Crystals that contain germanium: volume per atom, effective hole mass and formation energy

Below are 8 crystals that contain germanium. The columns give their volume per atom, effective hole mass and formation energy. These values come from PBEsol calculations in VASP 6.6.1.

| crystal | volume per atom (Å³) | hole mass (mₑ) | formation energy (eV/atom) |
|---|---|---|---|
| CaLi2GeO4 (I-42m) | 10.776 | 2.286 | −2.3507 |
| Mg2GeSn2O8 (C2/m) | 12.505 | 6.740 | −2.0097 |
| Sr3HfGeO7 (I4mm) | 13.423 | 1.449 | −2.9174 |
| Zn3SiGe2C3S3 (P31m) | 14.570 | 0.506 | −0.0556 |
| SrGaGeH (P3m1) | 18.585 | 0.214 | −0.5334 |
| Si4Ge (R-3m) | 20.525 | 0.189 | 0.0083 |
| Si7Ge5 (Cm) | 21.070 | 0.163 | 0.0226 |
| MgAg2GeS4 (Ama2) | 21.783 | 0.361 | −0.5327 |

The formation energy ranges from −2.9174 eV/atom to 0.0226 eV/atom. The low end is Sr3HfGeO7. The high end is Si7Ge5. Crystals with a higher formation energy mostly have a smaller effective hole mass. This is a tendency, not a strict rule.

Compare Mg2GeSn2O8 with Sr3HfGeO7. The formation energy is higher for Mg2GeSn2O8, at −2.0097 eV/atom against −2.9174 eV/atom. The effective hole mass of Mg2GeSn2O8, 6.740 mₑ, is nevertheless larger than that of Sr3HfGeO7, 1.449 mₑ. Another exception follows from Zn3SiGe2C3S3 and SrGaGeH. For Zn3SiGe2C3S3, the formation energy is −0.0556 eV/atom. For SrGaGeH, it is −0.5334 eV/atom. So Zn3SiGe2C3S3 has the higher formation energy. The effective hole mass of Zn3SiGe2C3S3, however, is larger: 0.506 mₑ against 0.214 mₑ. The 3 crystals that contain oxygen have a mean formation energy of −2.4259 eV/atom. The remaining crystals average −0.2182 eV/atom.